Screening of crystals that contain selenium by Debye temperature and minimum optical phonon frequency

Here are 15 crystals that contain selenium with their Debye temperature and minimum optical phonon frequency. Every value was computed with PBEsol, and the runs were done in VASP 6.6.1.

| crystal | structure | elastic Debye temperature (K) | min. optical phonon at Γ (cm⁻¹) |
|---|---|---|---|
| Ru2SnSeS2 | Pc | 420.42 | 100 |
| BeSeO4 | I-4 | 393.30 | 167 |
| PtSn3SeS7 | R3m | 268.43 | 62 |
| Mg3TeSeS | Imm2 | 234.42 | 54 |
| Zn5Te4Se | I-4 | 232.99 | 64 |
| CdCuAgSiSe4 | I-4 | 221.10 | 32 |
| BeCd3TeSe3 | P3m1 | 202.03 | 28 |
| AuIrSe2 | R-3m | 201.16 | 65 |
| Mg4Te3Se | P-4m2 | 193.48 | 42 |
| Cd5HgSe3S3 | P3m1 | 188.46 | 17 |
| MgHg2SeS2 | I-4m2 | 181.65 | 19 |
| Cd5TeSe4 | I-4m2 | 175.85 | 30 |
| Cd5Te4Se | R3m | 162.14 | 20 |
| Hg4Se3S | P-4m2 | 149.44 | 18 |
| ZrCdAu6Se6 | R3 | 109.91 | 17 |

The 6 crystals that contain cadmium have a mean minimum optical phonon frequency of 24 cm⁻¹, compared with 66 cm⁻¹ for the rest. As a rule, though not without exceptions, a crystal with a higher Debye temperature in this table also has a higher minimum optical phonon frequency. Compare Mg3TeSeS with AuIrSe2: the Debye temperature is higher for Mg3TeSeS (234.42 K against 201.16 K), while the minimum optical phonon frequency is lower (54 cm⁻¹ against 65 cm⁻¹).